For 13 crystals of space group P2_1/c, the shear modulus and minimum optical phonon frequency were calculated with MACE-MPA-0 in MACE and collected in the table below.

| crystal | shear modulus (GPa) | min. optical phonon at Γ (cm⁻¹) |
|---|---|---|
| VInSe4 | 24.6 | 48 |
| Ca2GeO4 | 34.4 | 60 |
| YScAl2O6 | 45.7 | -139 |
| Pt2SiGe | 51.2 | 35 |
| CaLa2SnO6 | 57.6 | 73 |
| NbRuO4 | 61.3 | 52 |
| TiTaO4 | 83.1 | -115 |
| NbGaO4 | 83.6 | -179 |
| TaIrO4 | 91.3 | -77 |
| TaVO4 | 92.9 | 73 |
| NbAlO4 | 97.8 | -211 |
| HfGeO4 | 98.1 | 70 |
| TiIrO4 | 98.5 | -106 |

The 3 crystals that contain germanium averaged 55 cm⁻¹ in minimum optical phonon frequency, while all other crystals averaged -58 cm⁻¹. Across these crystals, the minimum optical phonon frequency and the shear modulus varied without any clear relation to each other. Imaginary phonon frequencies were listed in the table as negative numbers. Where one appeared, the structure was not stable in the form given.